### Table of change in volume per atom and distance to the site's neighbours for point defects in crystals that contain gallium

The table holds the change in volume per atom and distance to the site's neighbours of 13 point defects in crystals that contain gallium. All values are my own calculations with PBE+D3(BJ), run in GPAW.

```
crystal,crystal structure,defect,change in volume (%),mean distance to neighbours (Å)
GaAlN2,P3m1,25% Sn,4.4,2.185
GaTlTeSe,P-6m2,"Sn-doped, cell of 32 atoms",1.2,2.801
Ga3InTeSe3,P3m1,"Pb-doped, cell of 32 atoms",1.0,2.879
Ga2In2SeS3,P3m1,"Br-doped, cell of 32 atoms",1.0,2.784
GaS,P6_3/mmc,"Pb-doped, +1% biaxial strain in the (0001) plane, cell of 32 atoms",0.9,2.668
Ga4TeSe2S,P3m1,"Sn-doped, cell of 32 atoms",0.9,2.758
Al3Ga5Se8,P3m1,"Ge-doped, cell of 48 atoms",0.3,2.576
GaInTeSe,R3m,"14.3% I, −1.5% biaxial strain in the (0001) plane",0.2,2.829
Ga4SeS3,P3m1,"Cd-doped, cell of 32 atoms",0.1,2.510
GaIn3Se3S,P3m1,"As-doped, cell of 32 atoms",-0.7,2.462
GaIn3Te2Se2,P3m1,8.33% Si,-1.0,2.575
GaIn3TeSe3,P3m1,"Hg-doped, cell of 32 atoms",-1.1,2.834
Ga2Tl2TeSe3,P3m1,"Zn-doped, cell of 32 atoms",-2.0,2.526
```

Knowing the distance to the site's neighbours of a crystal in this table tells me little about its change in volume per atom.